# Calculated maximum shift of a host atom and maximum gap near the Fermi level for point defects in crystals that contain carbon

Calculations with r2SCAN in the unnamed plane-wave code supplied the maximum shift of a host atom and maximum gap near the Fermi level for the 12 point defects in crystals that contain carbon listed here.

```
crystal       crystal structure                                                                                      defect  max. shift of a host atom (Å)  max. gap near the Fermi level (eV)
TiSiC2                       Cm                                                  Ti vacancy (site 5 of 5), cell of 39 atoms                           1.30                                0.62
CsAgC2                 P4_2/mmc                                                            O interstitial, cell of 33 atoms                           1.02                                2.44
ZnCO3                      R-3c                                                            C interstitial, cell of 41 atoms                           0.74                                2.38
SiC                      P6_3mc                                                            C interstitial, cell of 73 atoms                           0.67                                0.85
Si7SnC8                      Pm                                                           Si interstitial, cell of 33 atoms                           0.65                                0.66
C                       diamond                                                            C interstitial, cell of 55 atoms                           0.63                                1.10
K2CO3                      C2/c                                                   O vacancy (site 2 of 2), cell of 35 atoms                           0.31                                3.25
B4C                        R-3m                                           B vacancy (next to 5 B and 1 C), cell of 59 atoms                           0.25                                0.41
LiH3C3N3ClO3                R3m                                                                 O vacancy, cell of 27 atoms                           0.22                                3.82
Si3SnC4                   P-43m                                                         Sn-on-Si antisite, cell of 64 atoms                           0.21                                1.95
BC2N                     P222_1  C vacancy (next to 2 C and 2 N), −0.8% biaxial strain in the (010) plane, cell of 63 atoms                           0.17                                1.70
SnC                      P6_3mc                                                           Li interstitial, cell of 49 atoms                           0.09                                0.99
```

The spread in maximum gap near the Fermi level is bounded by the B vacancy in B4C, at 0.41 eV, and the O vacancy in LiH3C3N3ClO3, at 3.82 eV. Within this set, maximum shift of a host atom and maximum gap near the Fermi level vary without an evident link. Separating out the 3 crystals that contain oxygen gives an average maximum gap near the Fermi level of 3.15 eV for this group and 1.19 eV for all others.